For 7 point defects in crystals that contain calcium, the distance to the site's neighbours and change in volume per atom were calculated with SevenNet-l3i5 in SevenNet 0.13.0 and are given below.

<table>
<tr><th>crystal</th><th>crystal structure</th><th>defect</th><th>mean distance to neighbours (Å)</th><th>change in volume (%)</th></tr>
<tr><td>CaScPt4</td><td>F-43m</td><td>Ti-doped, cell of 24 atoms</td><td>3.1489</td><td>−0.8</td></tr>
<tr><td>Ca4Te3Se</td><td>Pm-3m</td><td>6.25% Bi</td><td>3.1441</td><td>0.3</td></tr>
<tr><td>Ca2Y2As2C</td><td>P-6m2</td><td>25% Se</td><td>3.0202</td><td>−0.1</td></tr>
<tr><td>Ca2HN</td><td>P-3m1</td><td>Si-doped, cell of 36 atoms</td><td>2.7549</td><td>5.5</td></tr>
<tr><td>CaZn2Sb2</td><td>P-3m1</td><td>Al-doped, cell of 30 atoms</td><td>2.7291</td><td>0.6</td></tr>
<tr><td>CaTa4O11</td><td>P6_322</td><td>Zr-doped, cell of 32 atoms</td><td>2.1122</td><td>2.3</td></tr>
<tr><td>CaTiGeO5</td><td>C2/c</td><td>Pb-doped, cell of 32 atoms</td><td>2.0464</td><td>3.6</td></tr>
</table>

In the table, Pb-doped CaTiGeO5 has the smallest distance to the site's neighbours, 2.0464 Å, and Ti-doped CaScPt4 the largest, 3.1489 Å. Where the change in volume per atom is larger, the distance to the site's neighbours is usually smaller. The trend does not hold for Si-doped Ca2HN compared with Zr-doped CaTa4O11. With a change in volume per atom of 5.5 % against 2.3 %, Si-doped Ca2HN still has the larger distance to the site's neighbours, 2.7549 Å against 2.1122 Å.